Calculated mean nearest-neighbour distance and maximum zone-centre phonon frequency without LO shift of crystals of four elements

The following table contains 10 crystals of four elements. For each, the mean nearest-neighbour distance and maximum zone-centre phonon frequency without LO shift were computed with SevenNet-l3i5+D3(BJ) in SevenNet 0.13.0.

| crystal | structure | mean nearest-neighbour distance (Å) | max. phonon at Γ, no LO shift (cm⁻¹) |
|---|---|---|---|
| RbLiBrF | R3m | 2.63 | 310 |
| Al3In5As4P4 | Cm | 2.47 | 401 |
| Sr2SiCO6 | R32 | 1.65 | 1344 |
| CaMgH4O4 | C2/m | 1.22 | 3749 |
| TiPtSe2S2 | Pm | 2.43 | 315 |
| ScAlCu2O4 | C2/m | 1.88 | 716 |
| Sc2TiGeO7 | Cmc2_1 | 1.90 | 874 |
| MgHf2CdO6 | R3 | 2.07 | 660 |
| BaCaTi2O6 | R3m | 2.03 | 803 |
| SrCaHf2O6 | P4/mmm | 2.22 | 848 |

No crystal in the table exceeds the maximum zone-centre phonon frequency without LO shift of CaMgH4O4, which is 3749 cm⁻¹, and none falls below that of RbLiBrF, which is 310 cm⁻¹. In general, the mean nearest-neighbour distance is smaller where the maximum zone-centre phonon frequency without LO shift is higher, with some exceptions.

One departure from the trend concerns SrCaHf2O6 and ScAlCu2O4. With a maximum zone-centre phonon frequency without LO shift of 848 cm⁻¹, SrCaHf2O6 lies above ScAlCu2O4 at 716 cm⁻¹, but its mean nearest-neighbour distance, 2.22 Å, is larger than that of ScAlCu2O4, 1.88 Å. Averaged over the 3 crystals that contain calcium, the maximum zone-centre phonon frequency without LO shift is 1800 cm⁻¹. For the others, the average is 660 cm⁻¹.